Crystals that contain zinc: net spin moments per atom

This file holds net spin moments per atom for 10 crystals that contain zinc. The values come from PBE calculations run in SIESTA. The structures used here come from an earlier relaxation with PBEsol. Unlike the other values, the mean atomic mass does not come from the calculations. It is fixed by the formula.

```
crystal     structure  mean atomic mass (u)  net moment per atom (μB)
ZnCoO2             Cm                  39.1                      0.00
MnZnS2             Cm                  46.1                      0.00
Sr3ZnIrO6        R-3c                  56.0                      0.09
LaZnCo2Ni2       Ama2                  73.3                      0.42
Na2ZnFeAs2      P-4m2                  52.8                      0.53
LaZn2Fe        P4/mmm                  81.4                      0.54
LaZnCo4         P-6m2                  73.3                      0.77
ZnFeNi2          Pmmm                  59.7                      0.89
TaMn3Zn4         Cmmm                  75.9                      1.01
Mn3Zn4Re       P4/mmm                  76.6                      1.22
```

The table shows a trend. Where the net spin moment per atom is larger, the mean atomic mass is mostly higher. The trend does not hold for ZnFeNi2 and LaZn2Fe. Net spin moment per atom: 0.89 μB for ZnFeNi2, 0.54 μB for LaZn2Fe. Mean atomic mass: 59.7 u for ZnFeNi2, 81.4 u for LaZn2Fe. So ZnFeNi2 has the larger net spin moment per atom, but its mean atomic mass is lower. A similar net spin moment per atom does not mean a similar mean atomic mass. Na2ZnFeAs2 and LaZn2Fe have 0.53 μB and 0.54 μB, but 52.8 u and 81.4 u.